## Calculated maximum shift of a host atom and defect formation energy of germanium interstitials

The table below lists the maximum shift of a host atom and defect formation energy of 7 germanium interstitials, all calculated with PET-OMAD-S in UPET.

```
crystal      crystal structure                             defect  max. shift of a host atom (Å)  defect formation energy (eV)
Si13Ge                      Cm  Ge interstitial, cell of 29 atoms                            0.2                         3.534
Ba5Ge3                  P4/ncc  Ge interstitial, cell of 33 atoms                            1.2                         1.692
Ni2Pd2Si3Ge                 Pm  Ge interstitial, cell of 33 atoms                            2.2                         2.389
Si7Ge                       R3  Ge interstitial, cell of 33 atoms                            1.0                         1.711
Si4GeC3                  P-43m  Ge interstitial, cell of 33 atoms                            1.7                         3.188
Si2Ge3Pb                  P3m1  Ge interstitial, cell of 25 atoms                            1.8                         0.838
SiGeSn2                   P3m1  Ge interstitial, cell of 33 atoms                            0.1                         1.343
```

The maximum shift of a host atom does not follow the defect formation energy in any obvious way here.